Formation energy and density of states near the Fermi level, calculated for crystals of space group P4/mmm

This brief covers 16 crystals of space group P4/mmm. Their formation energy and density of states near the Fermi level were calculated with optB88-vdW, run in VASP. The mean atomic mass is fixed by the formula and does not depend on the calculations.

| crystal | formation energy (eV/atom) | mean atomic mass (u) | DOS within 0.2 eV of the Fermi level (states/eV per atom) |
|---|---|---|---|
| Ti3In | -0.077 | 64.61 | 1.760 |
| Ni6PdPt | -0.018 | 81.71 | 1.654 |
| MnNi6Pt | -0.063 | 75.27 | 1.566 |
| AgPt5 | 0.006 | 180.54 | 1.503 |
| FeNi6Pt | -0.065 | 75.39 | 1.285 |
| TaCo2Ru | -0.240 | 99.97 | 1.054 |
| Fe2CoNi | 0.000 | 57.33 | 1.054 |
| RhRe | -0.059 | 144.56 | 0.969 |
| TaCo2Rh | -0.368 | 100.43 | 0.856 |
| NbRh | -0.436 | 97.91 | 0.849 |
| TaWN2 | -0.463 | 98.20 | 0.559 |
| TiNbN2 | -1.497 | 42.20 | 0.486 |
| CuPd2Sn | -0.347 | 98.77 | 0.434 |
| Al3NiRh2 | -0.926 | 57.58 | 0.432 |
| Hf3TaN4 | -1.732 | 96.56 | 0.312 |
| GaPd5P | -0.514 | 90.40 | 0.140 |

On the whole, the density of states near the Fermi level rises with the formation energy. Fe2CoNi and Ti3In run against this: Fe2CoNi has the higher formation energy (0.000 eV/atom against -0.077 eV/atom), yet its density of states near the Fermi level is lower, 1.054 states/eV per atom against 1.760 states/eV per atom. Averaged over the 3 crystals that contain nitrogen, the formation energy is -1.231 eV/atom. The remaining crystals average -0.239 eV/atom. The formation energy of AgPt5 is the highest in the table, at 0.006 eV/atom, and that of Hf3TaN4 the lowest, at -1.732 eV/atom.